**Computed values of minimum optical phonon frequency, Poisson's ratio, transverse speed of sound and maximum zone-centre phonon frequency without LO shift: crystals of space group P4mm that contain palladium**

This table contains calculated minimum optical phonon frequency, Poisson's ratio, transverse speed of sound and maximum zone-centre phonon frequency without LO shift for 7 crystals of space group P4mm that contain palladium. Method: PET-OMat-S. Program: UPET.

```
crystal	min. optical phonon at Γ (cm⁻¹)	Poisson's ratio	transverse speed of sound (km/s)	max. phonon at Γ, no LO shift (cm⁻¹)
MnFeCoPd	128.5	0.3550	2.432	252.3
Fe2Co3Pd3	110.8	0.2734	2.699	241.9
MnFe2Ni8Pd	105.2	0.2419	3.161	277.0
MnFe2Ni5Pd4	89.2	0.2338	2.887	258.8
MnFe3Co2Pd2	77.4	0.3170	2.763	269.5
MnFe3Ni2Pd2	71.6	0.2321	2.838	260.6
MnFe4Ni3Pd2	59.5	0.3030	2.973	266.4
```

Crystals with a higher maximum zone-centre phonon frequency without LO shift tend to have a higher transverse speed of sound. An exception is MnFe3Co2Pd2: its maximum zone-centre phonon frequency without LO shift is higher than that of MnFe2Ni5Pd4 (269.5 cm⁻¹ against 258.8 cm⁻¹), but its transverse speed of sound is lower (2.763 km/s against 2.887 km/s). Across the table, the maximum zone-centre phonon frequency without LO shift ranges from 241.9 cm⁻¹ for Fe2Co3Pd3 to 277.0 cm⁻¹ for MnFe2Ni8Pd. Among the 4 crystals that contain nickel, the maximum zone-centre phonon frequency without LO shift averages 265.7 cm⁻¹. The other crystals average 254.6 cm⁻¹.

These results do not indicate whether every crystal listed can be made. Some of them exist only on paper.